# Sheets that contain tin: calculated electron affinity, band gap and ionisation energy

The following table summarises the electron affinity, band gap and ionisation energy obtained so far for 7 sheets that contain tin. Every value comes from a calculation with SCAN, run in VASP. The structures used here were relaxed beforehand with rev-vdW-DF2.

\begin{tabular}{lrrrr}
\hline
crystal & form & electron affinity (eV) & band gap (eV) & ionisation energy (eV) \\
\hline
SnO & 2 layers & 3.08 & 2.385 & 5.466 \\
SnPbO2 & 2 layers & 2.83 & 1.618 & 4.453 \\
Sn2AsBr & 2 layers & 4.77 & 0.492 & 5.264 \\
SnPS3 & 2 layers & 4.10 & 1.841 & 5.940 \\
SnBiSbTe4 & single layer & 4.34 & 0.747 & 5.090 \\
SnSe & 2 layers & 3.53 & 0.959 & 4.490 \\
SnSb2Te4 & 2 layers & 4.37 & 0.371 & 4.742 \\
\hline
\end{tabular}

Of all the entries, Sn2AsBr shows the largest electron affinity, namely 4.77 eV, and SnPbO2 the smallest, namely 2.83 eV. On the whole, crystals with a larger electron affinity tend to have a smaller band gap, although the trend is not without exceptions. The comparison between SnO and SnPbO2 runs the other way. Although the electron affinity of SnO is larger, at 3.08 eV against 2.83 eV, its band gap is larger, at 2.385 eV against 1.618 eV.